Calculated shear modulus and minimum optical phonon frequency for crystals of space group Ama2

For 9 crystals of space group Ama2, the table gives the shear modulus and minimum optical phonon frequency as calculated with SevenNet-l3i5 in SevenNet.

| crystal | shear modulus (GPa) | min. optical phonon at Γ (cm⁻¹) |
|---|---|---|
| CdCu2GeTe4 | 16 | 33.69 |
| CdAg2SnS4 | 13 | 26.01 |
| Mn2FeSn | 58 | 79.91 |
| CdCu2SnTe4 | 14 | 30.79 |
| Ni2AuSn | 23 | 36.86 |
| Ag2HgSnS4 | 13 | 26.25 |
| MgAg2SnS4 | 14 | 23.23 |
| AuBiO3 | 27 | 46.71 |
| AuPd2Sn | 16 | 24.09 |

A higher shear modulus mostly goes with a higher minimum optical phonon frequency in this table. The tendency does not hold for MgAg2SnS4 and CdAg2SnS4: MgAg2SnS4 has the higher shear modulus, 14 GPa against 13 GPa, but a lower minimum optical phonon frequency, 23.23 cm⁻¹ against 26.01 cm⁻¹. A mean shear modulus of 13 GPa is found for the 3 crystals that contain sulfur, and one of 26 GPa for the others.